## C-axis Drude plasma energy and minimum optical phonon frequency of crystals that contain titanium

For 13 crystals that contain titanium, c-axis Drude plasma energy and minimum optical phonon frequency were calculated with PBEsol using the unnamed plane-wave code. The results are given below.

| crystal | structure | c-axis Drude plasma energy (eV) | min. optical phonon at Γ (cm⁻¹) |
|---|---|---|---|
| Ti2NbC2N | I4mm | 5.84 | 210 |
| TiTa2Al | P4/mmm | 5.07 | 117 |
| Ti2InCu | I4/mmm | 4.12 | 129 |
| Ti2Pd | I4/mmm | 4.00 | 157 |
| TiTaGe2 | R-3m | 3.94 | 142 |
| HfTi2C3 | P-3m1 | 3.74 | 168 |
| TiWC2 | P-6m2 | 3.20 | 258 |
| TiAl2Cu | P3m1 | 3.10 | 76 |
| Ti2Mo2SiGe | P4mm | 2.97 | 121 |
| ZrTiSi | P4/nmm | 2.83 | 144 |
| Ti2N | I4_1/amd | 2.70 | 221 |
| TiAl | P-3m1 | 2.58 | 123 |
| TiCoCu2 | P4mm | 2.07 | 157 |

- Of all entries, Ti2NbC2N has the highest c-axis Drude plasma energy, 5.84 eV, and TiCoCu2 the lowest, 2.07 eV.
- In this set of crystals, c-axis Drude plasma energy shows no clear dependence on minimum optical phonon frequency.
- Of the crystals in the table, 3 contain carbon. Their mean c-axis Drude plasma energy is 4.26 eV, compared with 3.34 eV for the others.